Calculated electron affinity and minimum direct gap of films that contain arsenic

The table lists the electron affinity and minimum direct gap of 12 films that contain arsenic. We calculate all values with LDA in VASP. Before computing these values, we optimize the structures with r2SCAN.

```
crystal	crystal structure	film	electron affinity (eV)	minimum direct gap (eV)
GaAs(001)	Pa-3	3.5 Å	4.10	1.817
Al4GaAsP4(11-20)	R3m	5.8 Å	5.28	0.433
Al2GaAs3(11-20)	P3m1	10.1 Å	4.63	1.081
Al4SbAsP2(11-20)	R3m	4.1 Å	3.93	1.951
MgBe2As2(11-20)	P-3m1	3.8 Å	3.83	1.704
Al3InBAs5(11-20)	R3m	3.9 Å	4.05	1.599
Al2In3As5(11-20)	R3m	8.4 Å	4.20	1.091
Ga3As2P(100)	I-4m2	8.0 Å	4.28	1.240
Al3BiSbAs(11-20)	P3m1	8.6 Å	4.26	1.039
AlGa2As3(110)	Cmc2_1	11.8 Å	4.09	1.258
Al2GaIn2As5(11-20)	R3m	8.3 Å	4.21	1.166
AlGa4As5(11-20)	R3m	8.1 Å	4.28	1.262
```

The largest electron affinity belongs to Al4GaAsP4(11-20) (5.28 eV) and the smallest electron affinity to MgBe2As2(11-20) (3.83 eV). A larger minimum direct gap mostly goes with a smaller electron affinity in this set. Compared with Al2In3As5(11-20), AlGa4As5(11-20) has a larger minimum direct gap (1.262 eV against 1.091 eV), yet a larger electron affinity (4.28 eV against 4.20 eV), contrary to the trend. We split the table into the 7 crystals that contain gallium and the others. Their mean electron affinity is 4.41 eV and 4.05 eV, respectively.